Calculated minimum optical phonon frequencies for crystals that contain arsenic

Here are 9 crystals that contain arsenic with their minimum optical phonon frequencies. The values come from MACE-MPA-0 calculations run in MACE. Mean atomic mass comes from the formula alone, not from the calculations.

| crystal | structure | mean atomic mass (u) | min. optical phonon at Γ (cm⁻¹) |
|---|---|---|---|
| OsAs2 | Pnnm | 113 | 116 |
| Al2InAs3 | I-4m2 | 66 | 69 |
| Ga3AlAs4 | Cm | 67 | 63 |
| Hg2AsBr | R-3m | 139 | −46 |
| CoAgSi2As2 | R3m | 62 | −48 |
| MgZnAsBr | R3m | 61 | −58 |
| TaSi2AsO8 | I-4m2 | 37 | −141 |
| Ga5InAs2N8 | P-42m | 45 | −145 |
| CsAsH2O4 | P2_1/m | 34 | −498 |

The minimum optical phonon frequency runs from −498 cm⁻¹ for CsAsH2O4 up to 116 cm⁻¹ for OsAs2. Crystals with a higher minimum optical phonon frequency mostly have a higher mean atomic mass as well, though not in every case. Compare Al2InAs3 and Hg2AsBr: Al2InAs3 has a minimum optical phonon frequency of 69 cm⁻¹ and Hg2AsBr one of −46 cm⁻¹, so Al2InAs3 has the higher minimum optical phonon frequency. Its mean atomic mass is lower, though: 66 u for Al2InAs3, 139 u for Hg2AsBr. A negative number in the phonon table marks an imaginary frequency. That means the structure is not stable in this form.